### Films with (11-20) faces: calculated electron affinity, minimum direct gap and ionisation energy

Listed below are electron affinity, minimum direct gap and ionisation energy for 15 films with (11-20) faces. None of the values is measured, since all come from PBE+D3(BJ) calculations in VASP 6.6.1. Before these calculations, all structures had been relaxed with PBEsol.

```
crystal           crystal structure             film  electron affinity (eV)  minimum direct gap (eV)  ionisation energy (eV)
SnC(11-20)                 wurtzite  3.6 Å, H-capped                     1.7                      4.1                     5.4
CsKBr2(11-20)                 P-3m1            9.4 Å                     1.7                      4.1                     5.7
Zn3BeSeS3(11-20)               P3m1            3.7 Å                     2.9                      3.4                     6.3
La2SO2(11-20)                 P-3m1            8.0 Å                     1.6                      2.7                     4.2
Zn3SeS2(11-20)                 P3m1            5.8 Å                     3.6                      2.3                     5.8
CdZnS2(11-20)                  P3m1            7.9 Å                     3.9                      2.2                     6.1
ZnCd2Te3(11-20)                P3m1            6.7 Å                     3.6                      1.6                     5.2
Al3AsP2(11-20)                 P3m1            7.8 Å                     4.3                      1.4                     5.6
AlGa2As3(11-20)                P3m1            8.0 Å                     4.1                      1.4                     5.1
BaSrPI(11-20)                   R3m            9.2 Å                     2.0                      1.3                     3.2
Cd2PCl(11-20)                  P3m1            6.5 Å                     4.2                      1.2                     5.4
GaInSbAs(11-20)                 R3m            8.6 Å                     3.8                      0.9                     4.7
BeGeAs2(11-20)                  R3m            7.6 Å                     4.7                      0.7                     4.9
Ga3SbAs2(11-20)                P3m1            6.2 Å                     4.7                      0.4                     4.8
InCuO2(11-20)                  R-3m            9.9 Å                     4.2                      0.3                     4.5
```

The mean minimum direct gap is 1.0 eV over the 5 crystals that contain arsenic. Over all other crystals it is 2.3 eV. Where the electron affinity is larger, the minimum direct gap is usually smaller. One exception concerns CdZnS2(11-20) and BaSrPI(11-20). Of the two, CdZnS2(11-20) has the larger electron affinity, at 3.9 eV compared with 2.0 eV. Its minimum direct gap of 2.2 eV is nevertheless larger than the 1.3 eV found for BaSrPI(11-20).